Below are mean nearest-neighbour distance, density of states near the Fermi level and formation energy for 12 crystals of three elements. The values were computed with PBE, using GPAW.

```
crystal,structure,mean nearest-neighbour distance (Å),DOS within 0.2 eV of the Fermi level (states/eV per atom),formation energy (eV/atom)
TlH2F,P4/mmm,2.0133,0.09,-0.28
WSiGe,Cmcm,2.6531,0.17,-0.11
HfTaC2,P4/nmm,2.2399,0.28,-0.83
Ga2AuPd,Heusler,2.7635,0.30,-0.32
ZrTaC2,R3m,2.0949,0.38,-0.24
GaInPt,half-Heusler,2.7097,0.41,-0.49
MgPtSb,half-Heusler,2.7479,0.43,-0.69
HfNi2Si2,I4/mmm,2.3941,0.53,-0.75
Sn2SN,P4/mmm,2.6984,0.63,0.44
Mn2AlW,Heusler,2.5556,0.73,-0.22
Mn2FeNi,P4/mmm,2.4769,0.94,0.06
MnFe4Ni2,R-3m,2.4449,1.57,0.11
```

Ga2AuPd has the largest mean nearest-neighbour distance in the table (2.7635 Å), TlH2F the smallest (2.0133 Å). In this table, mean nearest-neighbour distance does not follow density of states near the Fermi level in any clear way.